Point defects in crystals that contain titanium: distance to the site's neighbours and density of states near the Fermi level

This table holds distance to the site's neighbours and density of states near the Fermi level of 6 point defects in crystals that contain titanium. None of it is measured. I calculated everything with GFN1-xTB in tblite 0.8.0.

| crystal | crystal structure | defect | mean distance to neighbours (Å) | DOS within 0.4 eV of the Fermi level (states/eV per atom) |
|---|---|---|---|---|
| Ti2O | CdI2 type | 12.5% W | 2.23 | 2.03 |
| TiSe2 | – | 8.33% Bi, sheet | 2.67 | 0.95 |
| ZrTiSe4 | – | 16.7% Al, sheet | 2.52 | 0.87 |
| TiMoS4 | P-6m2 | As-doped, cell of 24 atoms | 2.63 | 0.75 |
| TiS2 | – | 6.25% Ta, sheet | 2.39 | 1.58 |
| TiO | P-62m | Bi-doped, cell of 36 atoms | 2.44 | 1.29 |

Of all entries, TiSe2 with 8.33% Bi has the largest distance to the site's neighbours (2.67 Å) and Ti2O with 12.5% W the smallest (2.23 Å). The distance to the site's neighbours and the density of states near the Fermi level tend to move in opposite directions here. TiSe2 with 8.33% Bi and ZrTiSe4 with 16.7% Al go against this. TiSe2 with 8.33% Bi has the larger distance to the site's neighbours (2.67 Å against 2.52 Å), yet its density of states near the Fermi level is higher: 0.95 states/eV per atom against 0.87 states/eV per atom.